This table contains density and mean nearest-neighbour distance of 13 crystals of space group P-4m2, computed at the PBE level with VASP 6.6.1. The mean atomic mass was obtained from the formula, not from the calculations.

\begin{tabular}{lrrr}
\hline
crystal & density (g/cm³) & mean nearest-neighbour distance (Å) & mean atomic mass (u) \\
\hline
AlInB2N4 & 5.0 & 1.7447 & 27.4 \\
Si11Ge & 2.6 & 2.3733 & 31.8 \\
Ca3LaSi8 & 3.2 & 2.5688 & 40.3 \\
Zr2HfNbO8 & 7.1 & 2.0652 & 48.5 \\
CdZnS2 & 4.4 & 2.4224 & 60.5 \\
Ti2NiPtSi2 & 7.1 & 2.4500 & 67.6 \\
Mn3IrO & 10.1 & 2.1093 & 74.6 \\
SiGeSn2 & 4.9 & 2.6498 & 84.5 \\
Mg2CuAuSn2 & 7.0 & 2.7201 & 91.1 \\
Hf2Ni2SiGe & 9.7 & 2.5142 & 95.8 \\
TiFeNi3Pt3 & 13.4 & 2.6157 & 108.1 \\
AgInTe2 & 5.7 & 2.8168 & 119.5 \\
Cu2Ag3Au3 & 13.1 & 2.8512 & 130.2 \\
\hline
\end{tabular}

The largest mean nearest-neighbour distance in the table is found for Cu2Ag3Au3 (2.8512 Å), the smallest for AlInB2N4 (1.7447 Å). In general, the mean nearest-neighbour distance is larger where the mean atomic mass is higher. Not all crystals follow this pattern. For Mn3IrO, the mean atomic mass is 74.6 u and thus higher than the 40.3 u of Ca3LaSi8, while the mean nearest-neighbour distance of Mn3IrO (2.1093 Å) is smaller than that of Ca3LaSi8 (2.5688 Å). Against the tendency as well, a mean nearest-neighbour distance of 2.0652 Å is computed for Zr2HfNbO8, which is smaller than the 2.3733 Å of Si11Ge, although the mean atomic mass of Zr2HfNbO8 (48.5 u) is higher than that of Si11Ge (31.8 u).